Point defects in crystals that contain aluminium: maximum atomic spin moment, change in volume per atom and gap between filled and empty levels

The table below lists the maximum atomic spin moment, change in volume per atom and gap between filled and empty levels of 8 point defects in crystals that contain aluminium, calculated with r2SCAN in the unnamed code.

```
crystal    crystal structure                      defect  max. spin moment of an atom (μB)  change in volume (%)  gap between filled and empty levels (eV)
BaLaAlS4              P2_1/m  Zr-doped, cell of 28 atoms                             0.538                 -1.68                                      0.30
Al4C3                   R-3m  Fe-doped, cell of 49 atoms                             3.409                  0.10                                      0.51
GaAlP2                   R3m   S-doped, cell of 28 atoms                             0.284                  0.39                                      0.13
AlN                 wurtzite  Li-doped, cell of 72 atoms                             0.460                  0.49                                      0.00
MgAl2O4                 Cmcm  Zn-doped, cell of 70 atoms                             0.293                  0.72                                      0.20
Al8SbAs7                  C2                    3.57% Sn                             0.109                  0.89                                      0.26
LuScAl2O6              P-3m1   F-doped, cell of 30 atoms                             0.166                  1.12                                      0.00
Al2O3                   C2/m  Cd-doped, cell of 40 atoms                             0.326                  3.16                                      0.00
```

Looking down the columns, the crystals with the larger gap between filled and empty levels usually have the smaller change in volume per atom. Compare Al8SbAs7 with 3.57% Sn and S-doped GaAlP2: the gap between filled and empty levels is larger for Al8SbAs7 with 3.57% Sn (0.26 eV, against 0.13 eV), but the change in volume per atom is larger (0.89 %, against 0.39 %). The 3 crystals that contain oxygen have a mean gap between filled and empty levels of 0.07 eV, the others one of 0.24 eV.